## Table of bulk modulus, formation energy, Debye temperature and estimated Vickers hardness for crystals of two elements

The table lists the bulk modulus, formation energy, Debye temperature and estimated Vickers hardness of 13 crystals of two elements, which we calculate with PET-OMAD-S in UPET.

```
crystal    structure  bulk modulus (GPa)  formation energy (eV/atom)  elastic Debye temperature (K)  estimated Vickers hardness (GPa)
SiSn3          P-4m2                47.2                       0.097                          210.2                               3.1
SiGe9          I-4m2                66.9                       0.004                          334.1                               6.2
Si3Sn           Fmm2                66.1                       0.190                          336.4                               4.5
Si3Ge11          R3m                69.3                       0.009                          351.3                               6.4
Si3Sn           P3m1                70.7                       0.129                          367.0                               5.5
GaP             R-3m                72.7                      −0.282                          389.1                               6.4
SiGe            P3m1                76.1                       0.012                          406.0                               6.9
Si5Sn           Imm2                75.9                       0.067                          412.9                               6.0
Ge3N4         P6_3/m               183.9                      −0.199                          556.3                              11.8
GaN         wurtzite               182.2                      −0.611                          602.4                              15.5
Si9C            Imm2                99.3                       0.091                          621.3                               9.0
BAs      zinc blende               133.7                      −0.023                          623.8                              16.3
Si5C3          P-43m               159.4                       0.131                          857.5                              16.1
```

SiSn3 gives the lowest estimated Vickers hardness we find in this table, 3.1 GPa, while BAs gives the highest estimated Vickers hardness, 16.3 GPa. We see bulk modulus and estimated Vickers hardness move together in most rows: a crystal with a higher bulk modulus usually has a higher estimated Vickers hardness. Ge3N4 and BAs go against this tendency. The bulk modulus of Ge3N4 is higher (183.9 GPa against 133.7 GPa), yet its estimated Vickers hardness is lower (11.8 GPa against 16.3 GPa). We split the table into the 4 crystals that contain tin and the others. The mean estimated Vickers hardness is 4.8 GPa for the first group and 10.5 GPa for the second.